### Computed minimum direct gaps in crystals that contain oxygen

In this table you will find 17 crystals that contain oxygen. I computed their minimum direct gaps with HSEsol, running VASP. I should add that the structures themselves were relaxed earlier with PBEsol, not with the method used for these values. Unlike the other values, the mean atomic mass follows from the chemical formula and not from the calculations.

```
crystal            minimum direct gap (eV)  mean atomic mass (u)
SiO2 (P4_12_12)                        7.4                    20
Na2CrO4 (Cmcm)                         4.1                    23
TiO2 (I4_1/amd)                        3.9                    27
BaTiB2O6 (R-3)                         4.2                    30
Sc2SO2 (P6_3/mmc)                      3.7                    31
GeO2 (P3_121)                          5.3                    35
GeO2 (rutile)                          3.5                    35
SrTiO3 (Amm2)                          3.7                    37
HfSi2O6 (C222)                         6.9                    37
CaTi2PbO6 (Cmcm)                       2.2                    44
Zr2HfTiO8 (I-42m)                      5.2                    45
Y2O3 (P-3m1)                           6.1                    45
ScTaO4 (P-1)                           5.0                    48
In6TeO12 (R-3)                         2.6                    53
BaTi2PbO6 (I4mm)                       3.5                    54
LaInO3 (R-3c)                          4.4                    60
Lu2O3 (P-3m1)                          5.5                    80
```

If there is a connection between mean atomic mass and minimum direct gap in these crystals, the table does not show it clearly. I find the largest minimum direct gap for SiO2, at 7.4 eV, and the smallest for CaTi2PbO6, at 2.2 eV.